### Table of distance to the site's neighbours and change in volume per atom for point defects in crystals that contain silicon

For 9 point defects in crystals that contain silicon, the table shows the distance to the site's neighbours and change in volume per atom. These were obtained from PBEsol calculations in Quantum ESPRESSO.

```
crystal   crystal structure                                           defect  mean distance to neighbours (Å)  change in volume (%)
Si                      R-3  12.5% C, −1% biaxial strain in the (0001) plane                            1.953               -12.905
Ti3SiB2            P6_3/mmc                                            25% N                            2.122                -3.492
Si3Ge                  Cmcm                                          16.7% P                            2.366                -1.631
Ti3IrSi4                 Pm                       Zn-doped, cell of 32 atoms                            2.574                 0.296
TiNbSi4                Pmma                                         6.25% Ga                            2.744                 0.515
Ca3SiO                 Imma                                          12.5% N                            2.310                 0.553
TiMoSi4                F222                       Nb-doped, cell of 36 atoms                            2.664                 0.705
SiO2                     P1                                          12.5% N                            1.685                 2.269
Si5GeN8                  Pm                                          12.5% C                            1.838                 2.683
```

- At the top of the range in distance to the site's neighbours stands TiNbSi4 with 6.25% Ga, with 2.744 Å. At the bottom stands SiO2 with 12.5% N, with 1.685 Å.
- The data give no clear trend between the change in volume per atom and the distance to the site's neighbours.
- If only the 4 crystals that contain titanium are counted, the mean distance to the site's neighbours is 2.526 Å. The other crystals give a mean of 2.030 Å.